Here you find 7 crystals of three elements, each with its mean nearest-neighbour distance and density. These numbers come from LAK calculations run in VASP.

```
crystal      structure  mean nearest-neighbour distance (Å)  density (g/cm³)
BaHF      half-Heusler                               2.7291              4.2
CaAl2Ge2         P-3m1                               2.6596              3.6
TiCuMo    half-Heusler                               2.6428              6.1
V4CN3             Cmmm                               2.0422              6.0
HfTiB4          P6/mmm                               2.0116              8.0
ZrNiSi2         P4/mmm                               2.7333              5.8
Ti2Pb2O5        P4/mmm                               2.1556              7.6
```

Looking at the mean nearest-neighbour distance column, the values range from 2.0116 Å for HfTiB4 up to 2.7333 Å for ZrNiSi2. In most cases, the crystal with the higher density has the smaller mean nearest-neighbour distance. This does not hold for ZrNiSi2 and CaAl2Ge2. The density of ZrNiSi2 is higher (5.8 g/cm³ against 3.6 g/cm³), but its mean nearest-neighbour distance of 2.7333 Å is larger than the 2.6596 Å of CaAl2Ge2. Although TiCuMo and V4CN3 are close in density, at 6.1 g/cm³ and 6.0 g/cm³, their mean nearest-neighbour distance is quite different (2.6428 Å and 2.0422 Å).